Computed density and mean nearest-neighbour distance of crystals that contain chlorine

Collected below are the density and mean nearest-neighbour distance of 14 crystals that contain chlorine, obtained from PET-OMAD-S calculations carried out with UPET.

| crystal | density (g/cm³) | mean nearest-neighbour distance (Å) |
|---|---|---|
| In2SbCl (R-3m) | 5.7 | 3.011 |
| GeSnPCl (R3m) | 4.7 | 2.718 |
| CuCl (zinc blende) | 4.4 | 2.289 |
| Mg3Cu2Cl2O4 (I4/mmm) | 3.8 | 2.134 |
| LiNiClO6 (P312) | 3.8 | 1.749 |
| CsMg2TlCl6 (P-6m2) | 3.8 | 2.691 |
| Rb2InCuCl6 (Fm-3m) | 3.7 | 2.676 |
| Cs3Sb2Cl9 (P321) | 3.5 | 2.825 |
| Rb4I3Cl (Pm-3m) | 3.4 | 3.575 |
| Mg4SbNCl2 (I-4m2) | 3.3 | 2.398 |
| Ca6As3Br2Cl (P31m) | 3.0 | 2.845 |
| RbGeCl3 (P2_1/m) | 2.9 | 2.529 |
| K2BrCl (C2/m) | 2.5 | 3.168 |
| Li4Cl3F (Pm-3m) | 2.2 | 2.442 |

Across these crystals, mean nearest-neighbour distance and density appear to vary independently of one another. Within this set, In2SbCl shows the highest density and Li4Cl3F the lowest.